# Computed transverse speed of sound and volume per atom for crystals that contain phosphorus

We calculated the transverse speed of sound and volume per atom of 18 crystals that contain phosphorus with PET-MAD-S 1.6, using UPET 0.3.1, and collect the results here.

```
crystal	structure	transverse speed of sound (km/s)	volume per atom (Å³)
B6P5N	P31m	7.57	10.6
AlB5P5N	P31m	6.74	11.8
TaP	I4_1md	2.96	15.7
Li2Zn2SbP	P-4m2	2.98	18.2
GaAlP2	P3m1	3.90	20.4
AlGa3TlP5	R3m	3.03	21.7
Sc3AlGa4P8	Fmm2	2.69	22.4
Al2In3P5	R3m	3.02	23.6
Ga2InSb3As2P4	P1	2.22	24.8
Ga6Sb3As2P	Pm	2.63	25.3
AlGaBiP	Pmm2	2.40	25.8
In3AsP2	Pmn2_1	2.37	26.6
Al5In2Sb4AsP2	Cm	2.65	27.0
In2AsP	R3m	2.26	27.0
GaIn4Sb2P3	R3m	2.23	28.1
Al4Bi2SbP	I-42m	2.46	28.2
GaIn2Sb2P	P3m1	2.16	29.8
Rb3KZnP2	R3m	1.59	37.2
```

- The transverse speed of sound spans from 1.59 km/s for Rb3KZnP2 to 7.57 km/s for B6P5N.
- The volume per atom and the transverse speed of sound tend to move in opposite directions, so a larger volume per atom usually comes with a lower transverse speed of sound.
- Compare Al4Bi2SbP and Ga2InSb3As2P4. The volume per atom is larger for Al4Bi2SbP (28.2 Å³ against 24.8 Å³), but the transverse speed of sound of Al4Bi2SbP is higher (2.46 km/s against 2.22 km/s), contrary to the trend.